**A table of volume per atom, Fermi velocity and density for crystals of three elements**

For 9 crystals of three elements I computed the volume per atom, Fermi velocity and density with PBEsol in VASP 6.6.1. The table gives the results.

| crystal | volume per atom (Å³) | mean Fermi velocity (×10⁵ m/s) | density (g/cm³) |
|---|---|---|---|
| Hg2AsI (P3m1) | 28.92 | 6.7 | 8.65 |
| LiLaAg2 (P4/mmm) | 22.27 | 5.4 | 6.74 |
| Sc2PBr (P4/mmm) | 18.03 | 2.7 | 4.62 |
| HfGaAu2 (Heusler) | 17.48 | 8.0 | 15.25 |
| Li2CdAg (F-43m) | 16.88 | 9.3 | 5.76 |
| NbMoAs2 (P-6m2) | 16.33 | 3.8 | 8.61 |
| MnNiPt (P3m1) | 13.09 | 3.0 | 13.06 |
| Al2CoNi (R3m) | 12.55 | 2.3 | 5.68 |
| ZnNi2Si (Heusler) | 11.12 | 7.0 | 7.87 |

The volume per atom and the Fermi velocity do not appear to be related in any clear way here. Split by whether they contain nickel, the crystals give mean volumes per atom of 12.25 Å³ (the 3 that do) and 19.98 Å³ (the rest).